**Calculated band gaps of crystals that contain oxygen**

For 8 crystals that contain oxygen, the band gaps given here were calculated with PBEsol, using GPAW. Relaxation of the crystal structures had been carried out beforehand with PBE. While the other quantities are calculated, the mean atomic mass is fixed by the chemical formula.

| crystal | structure | band gap (eV) | mean atomic mass (u) |
|---|---|---|---|
| CsRbNa2H4O4 | Cm | 2.37 | 28 |
| YScO3 | P3m1 | 3.53 | 36 |
| Li2TaNbO6 | P4/m | 1.95 | 38 |
| Fe2SO | R-3m | 0.00 | 40 |
| Na2LiBiO4 | P-6m2 | 0.00 | 41 |
| Sr2HfRuO6 | I4/m | 0.00 | 55 |
| Ba2TaFeO6 | P4/mmm | 0.00 | 61 |
| Ba2TeO | R-3m | 0.93 | 105 |

A tendency can be seen for the band gap to be smaller in those crystals whose mean atomic mass is higher. The tendency does not hold for Ba2TeO and Fe2SO. With a mean atomic mass of 105 u, Ba2TeO exceeds Fe2SO (40 u) in this respect, but its band gap of 0.93 eV is larger than that of Fe2SO, which is 0.00 eV.

These results do not indicate whether every crystal listed can be prepared. Some of them have not been made and exist only in calculations.